### Crystals of four elements: band gaps

We calculated the band gaps of 13 crystals of four elements. The method was r2SCANh, and the program was VASP. The geometries used here come from an earlier relaxation with PBE. The mean atomic mass is given for reference. It is obtained from the formula, not from the calculations.

| crystal | structure | band gap (eV) | mean atomic mass (u) |
|---|---|---|---|
| AlGaIn2Sb4 | R3m | 0.3 | 102 |
| Ga2InAs2P | P3m1 | 0.7 | 73 |
| HfSi3Pb2N8 | Pm | 1.4 | 56 |
| Y2ScInN4 | Pmmm | 1.7 | 49 |
| Y2Sc3In3N8 | Pmm2 | 2.1 | 48 |
| Sr2HfPbO6 | P4/m | 2.4 | 66 |
| Sr2TiPbO6 | I4/m | 2.8 | 53 |
| La2HfPbO6 | R-3 | 3.5 | 76 |
| Mg2Zn2H5F3 | Cm | 3.7 | 20 |
| ScTi2TaO8 | I-4 | 4.1 | 37 |
| Ca2HfSnO6 | Amm2 | 4.5 | 47 |
| Sc2TiSiO7 | Cm | 5.4 | 25 |
| YSc2AlO6 | R3 | 6.0 | 30 |

Of all crystals listed, YSc2AlO6 has the largest band gap (6.0 eV). AlGaIn2Sb4 has the smallest band gap (0.3 eV). In this table, the mean atomic mass mostly falls as the band gap rises. A few crystals may depart from this.

Compare La2HfPbO6 with Y2ScInN4. The band gap is 3.5 eV for La2HfPbO6 and 1.7 eV for Y2ScInN4. The mean atomic mass, however, is 76 u for La2HfPbO6 and 49 u for Y2ScInN4, so that of La2HfPbO6 is higher. Another exception is found for Sr2TiPbO6 and Y2Sc3In3N8. The band gap of Sr2TiPbO6 is larger, at 2.8 eV compared with 2.1 eV for Y2Sc3In3N8. Yet the mean atomic mass of Sr2TiPbO6 is higher, at 53 u compared with 48 u.